Take 13 crystals of space group Cm that contain antimony. Their volumes per atom, as listed below, were obtained from PBEsol calculations in the unnamed plane-wave code. The mean atomic mass is not a calculated result. It follows directly from the formula.

```
crystal	volume per atom (Å³)	mean atomic mass (u)
Al4SbP3	22.366	40.3
Ga4SbP3	21.998	61.7
Al2InB3Sb3As3	21.281	65.9
Na3AgSb4Se7S	24.306	78.0
Ni2SbAs	15.350	78.5
In4SbP3	27.487	84.2
CuAgSi4Sb6	27.019	84.5
AlGa3Sb4	28.666	90.4
Ga2In2Sb3P	29.148	95.7
ScGe2Sb3Te4Se4	27.939	98.7
AlGa3In2Sb6	30.595	99.7
AlGaIn2Sb4	31.593	101.7
GeSnSb2Te5	31.064	119.2
```

In the table, AlGaIn2Sb4 has the largest volume per atom. That value is 31.593 Å³. At the other end sits Ni2SbAs, with 15.350 Å³. Now compare the volume per atom with the mean atomic mass. Crystals whose volume per atom is larger mostly have a higher mean atomic mass too. This is a tendency, not a strict rule. Al4SbP3 and Ni2SbAs break the pattern. The volume per atom of Al4SbP3 is larger: 22.366 Å³ against 15.350 Å³. But its mean atomic mass is lower: 40.3 u against 78.5 u.